# Gap between filled and empty levels and maximum atomic spin moment of point defects in crystals that contain carbon

Below, 14 point defects in crystals that contain carbon are listed together with their gap between filled and empty levels and maximum atomic spin moment. All values were computed in the unnamed code with PBEsol.

```
crystal  crystal structure                                            defect  gap between filled and empty levels (eV)  max. spin moment of an atom (μB)
MnCN2                 R-3m                         P-doped, cell of 32 atoms                                      0.13                              4.13
Al4C3                 R-3m                        Fe-doped, cell of 49 atoms                                      0.02                              3.08
Sc4C3                I-43d                        Mn-doped, cell of 28 atoms                                      0.00                              1.19
NiCN2                 Cmcm                        As-doped, cell of 32 atoms                                      0.00                              1.18
SiC                    R3m                                          14.3% Bi                                      0.00                              0.41
Si4SnC5                 Cm        Si vacancy (site 4 of 4), cell of 29 atoms                                      0.00                              0.35
CN                    Pnnm                        Se-doped, cell of 64 atoms                                      0.69                              0.29
K2CO3                 C2/c                                             25% B                                      0.00                              0.19
Y2CN2O2           P6_3/mmc                         B-doped, cell of 42 atoms                                      0.00                              0.17
Si3CO8                  C2                        Al-doped, cell of 48 atoms                                      0.00                              0.14
C                 P6_3/mmc                  H interstitial, cell of 73 atoms                                      0.86                              0.13
LiC2O2                C2/m                         P-doped, cell of 50 atoms                                      0.59                              0.13
In2CS                 P3m1  S-on-In antisite (4-fold site), cell of 36 atoms                                      0.00                              0.11
AgCSN                 C2/c                        Bi-doped, cell of 32 atoms                                      0.12                              0.11
```

Within this set, the gap between filled and empty levels gives no useful indication of the maximum atomic spin moment.